The distance to the site's neighbours, change in volume per atom and density of states near the Fermi level given here for 11 magnesium-doped crystals are calculated values (r2SCAN, VASP).

| crystal | crystal structure | defect | mean distance to neighbours (Å) | change in volume (%) | DOS within 0.4 eV of the Fermi level (states/eV per atom) |
|---|---|---|---|---|---|
| Ga4PN3 | P3m1 | Mg-doped, cell of 32 atoms | 2.06 | 0.251 | 0.048 |
| Si2GeC | R3m | Mg-doped, cell of 28 atoms | 2.57 | −3.088 | 0.123 |
| ScB2 | P6/mmm | Mg-doped, cell of 24 atoms | 2.54 | −0.615 | 0.255 |
| Au2PbP2 | Cmcm | Mg-doped, cell of 30 atoms | 2.53 | 0.603 | 0.305 |
| Na3In2Ag | Fd-3m | Mg-doped, cell of 24 atoms | 3.01 | 2.261 | 0.331 |
| TiCrB4 | P6/mmm | Mg-doped, cell of 24 atoms | 2.40 | 0.830 | 0.348 |
| AgInTe2 | R-3m | Mg-doped, cell of 28 atoms | 2.99 | −0.715 | 0.453 |
| Si7Ge | R-3m | Mg-doped, cell of 32 atoms | 2.69 | 2.060 | 0.460 |
| Na5Li3 | Im-3m | Mg-doped, cell of 32 atoms | 3.38 | −2.173 | 0.487 |
| Ti4Nb3Al9 | P4/mmm | Mg-doped, cell of 32 atoms | 2.86 | 0.722 | 0.538 |
| ScOs2 | P6_3/mmc | Mg-doped, cell of 36 atoms | 3.06 | −0.238 | 0.837 |

Among the listed crystals, the density of states near the Fermi level is highest for Mg-doped ScOs2 (0.837 states/eV per atom) and lowest for Mg-doped Ga4PN3 (0.048 states/eV per atom). With some exceptions, the crystals with a higher density of states near the Fermi level are also those with a larger distance to the site's neighbours. One deviation concerns Mg-doped TiCrB4 and Mg-doped Si2GeC: with 0.348 states/eV per atom against 0.123 states/eV per atom, Mg-doped TiCrB4 has the higher density of states near the Fermi level, yet its distance to the site's neighbours, 2.40 Å, is smaller than the 2.57 Å of Mg-doped Si2GeC.